### Table of densities of states near the Fermi level for crystals of space group P3m1

For 9 crystals of space group P3m1 I ran r2SCAN calculations in VASP 6.6.1 to get the densities of states near the Fermi level. The values are in the table. Geometries: relaxed earlier with PBE, then kept fixed for these calculations. The mean atomic mass is not a result of the calculations. It follows from the formula.

| crystal | mean atomic mass (u) | DOS within 0.2 eV of the Fermi level (states/eV per atom) |
|---|---|---|
| Al3CoNiAg | 51.1 | 0.4 |
| Al3AsN2 | 30.6 | 0.2 |
| Nb2CN | 53.0 | 0.6 |
| Al3CoCu | 40.7 | 0.3 |
| Hf2NbMoN4 | 75.2 | 0.5 |
| CoPdRuSi6 | 48.3 | 0.3 |
| Fe2Co7Pt | 71.9 | 0.8 |
| TaCoW | 141.2 | 1.0 |
| Si2Sn3C3 | 56.0 | 0.2 |

Where the density of states near the Fermi level is higher, the mean atomic mass is usually higher too. The rule is not strict. I note Al3CoNiAg as an exception. Against Si2Sn3C3, it has the higher density of states near the Fermi level (0.4 states/eV per atom against 0.2 states/eV per atom), while its mean atomic mass is lower (51.1 u against 56.0 u). Mean density of states near the Fermi level: 0.3 states/eV per atom over the 3 crystals that contain aluminium, 0.6 states/eV per atom over all others.